**Crystals of two elements: maximum instantaneous d-shell moment and maximum lasting d-shell moment**

In this exercise we work with 13 crystals of two elements, whose maximum instantaneous d-shell moment and maximum lasting d-shell moment were computed at the PBEsol+DMFT level in w2dynamics. Before these calculations, all structures were relaxed with a different method, r2SCAN. DMFT describes the paramagnet at 600 K.

| crystal | max. instantaneous moment of a d shell (μB) | max. lasting moment of a d shell (μB) |
|---|---|---|
| CrSi2 (P6_222) | 1.81 | 0.00 |
| MoSi2 (P6_222) | 1.68 | 0.00 |
| RhP2 (P2_1/c) | 1.20 | 0.00 |
| Ta2Mo3 (I4/mmm) | 1.74 | 0.06 |
| Nb2S5 (C2/c) | 1.64 | 0.07 |
| Al5Mo (R32) | 1.72 | 0.07 |
| MoGe2 (P6_222) | 1.73 | 0.08 |
| Ta3Mo2 (I4/mmm) | 1.72 | 0.09 |
| Ti2N (P-31m) | 1.56 | 0.13 |
| Ti2N (CdI2 type) | 1.54 | 0.14 |
| NbCo2 (cubic Laves) | 1.75 | 0.25 |
| CoS (NiAs type) | 1.42 | 0.28 |
| FeGe (P2_13) | 1.89 | 0.86 |

Within this table, maximum lasting d-shell moment and maximum instantaneous d-shell moment show no clear relation. Reading down the column, FeGe has the largest maximum instantaneous d-shell moment, 1.89 μB, and RhP2 the smallest, 1.20 μB.